The table lists the density and mean nearest-neighbour distance of 7 crystals that contain sulfur, calculated with r2SCAN+D3(BJ) in GPAW.

```
crystal  structure  density (g/cm³)  mean nearest-neighbour distance (Å)
TaS2     CdI2 type              7.0                                2.465
CsNaS       P4/nmm              3.5                                3.067
ZrSnS4       P-3m1              4.1                                2.564
TaTeS        P-6m2              8.3                                2.633
HgS         P3_221              8.1                                2.399
GeS2          Ibam              2.9                                2.229
CuS2          R-3m              4.4                                2.330
```

Here density and mean nearest-neighbour distance vary without a clear connection.